This memo covers 8 crystals that contain sodium. Their maximum atomic spin moments were calculated with SIESTA using AM05, and the results are tabulated below. Structural relaxation was carried out separately, with PBE, prior to these calculations. Mean atomic mass is included for reference. It is set by the formula and is not a calculated quantity.

| crystal | structure | mean atomic mass (u) | max. spin moment of an atom (μB) |
|---|---|---|---|
| NaCrN2 | I-42d | 26 | 0.829 |
| NaLiV4O8 | F-43m | 26 | 1.328 |
| NaMnP | P4/nmm | 36 | 1.435 |
| NaVO2 | C2/m | 26 | 1.555 |
| NaMnAs | P4/nmm | 51 | 1.952 |
| NaCrO2 | C2/m | 27 | 2.725 |
| NaFeO2 | C2/m | 28 | 3.781 |
| NaMnSb | P4/nmm | 67 | 3.799 |

At the top of the range for maximum atomic spin moment is NaMnSb, with 3.799 μB. At the bottom is NaCrN2, with 0.829 μB. A larger maximum atomic spin moment tends to go with a higher mean atomic mass, although not in every case. NaCrO2 and NaMnP are an exception: the maximum atomic spin moment of NaCrO2 is larger (2.725 μB against 1.435 μB), but its mean atomic mass of 27 u is lower than that of NaMnP (36 u).